Crystals of space group P-6m2 that contain ruthenium and their calculated density, lattice parameter a and formation energy

Quantum ESPRESSO 7.5 calculations at the LDA level were carried out for 8 crystals of space group P-6m2 that contain ruthenium, and the resulting density, lattice parameter a and formation energy are tabulated below.

```
crystal  density (g/cm³)  a (Å)  formation energy (eV/atom)
PtRu3               15.3  2.693                       0.002
Ru9Re               13.8  2.685                      -0.017
RhRu3               12.8  2.674                      -0.010
Al6CuRu              4.6  4.237                      -0.263
NiIrRu2             14.8  2.659                       0.083
NiPtRu2             14.7  2.669                       0.163
CuRu3               11.9  2.655                       0.124
Ru3Mo               12.2  2.698                       0.042
```

Crystals with a higher formation energy tend to have a smaller lattice parameter a. An exception is formed by Ru3Mo and Ru9Re: the formation energy of Ru3Mo (0.042 eV/atom) is higher than that of Ru9Re (-0.017 eV/atom), yet its lattice parameter a (2.698 Å) is larger than that of Ru9Re (2.685 Å). The largest lattice parameter a in the table is found for Al6CuRu (4.237 Å), the smallest for CuRu3 (2.655 Å).

LDA usually gives volumes slightly below the measured values. The densities are accordingly slightly too high.